For 11 films that contain arsenic, the table gives the electron affinity, ionisation energy and minimum direct gap as obtained from r2SCAN calculations carried out with VASP. These calculations start from structures relaxed with PBEsol, not with the method used for the properties themselves.

```
crystal	crystal structure	film	electron affinity (eV)	ionisation energy (eV)	minimum direct gap (eV)
AlAs(110)	–	8 Å, As at the surface	4.238	5.670	1.98
Al3In2AsP4(11-20)	R3m	8.0 Å	4.103	5.763	1.90
Al3AsP2(100)	–	8 Å, As at the surface	4.319	5.936	1.89
Al5As2P3(11-20)	R3m	7.9 Å	4.315	5.873	1.77
Al6SbAsP4(100)	–	8 Å, Sb at the surface	4.286	5.771	1.77
Al5As3P2(100)	Imm2	7.9 Å	4.243	5.818	1.61
MgSiAs2(110)	I-42d	4.2 Å	4.230	5.585	1.47
Al3As2P(100)	I-4m2	9.9 Å	4.605	5.696	1.43
CaZn2SbAs(11-20)	P3m1	6.4 Å	3.428	4.264	0.99
SrZn2SbAs(11-20)	P3m1	6.5 Å	3.061	3.961	0.96
GaIn2As3(010)	Cc	19.0 Å	4.271	5.113	0.84
```

There is a general tendency in the table for the electron affinity to be larger when the ionisation energy is higher. Al3In2AsP4(11-20) and GaIn2As3(010) show that the rule can fail. The ionisation energy is higher for Al3In2AsP4(11-20) (5.763 eV) than for GaIn2As3(010) (5.113 eV), whereas the electron affinity is smaller for Al3In2AsP4(11-20) (4.103 eV) than for GaIn2As3(010) (4.271 eV).

Of the crystals listed, Al3As2P(100) has the largest electron affinity, 4.605 eV, and SrZn2SbAs(11-20) the smallest, 3.061 eV. Taking the 3 crystals that contain antimony as one group and the rest as another, the mean electron affinity comes to 3.592 eV and 4.290 eV.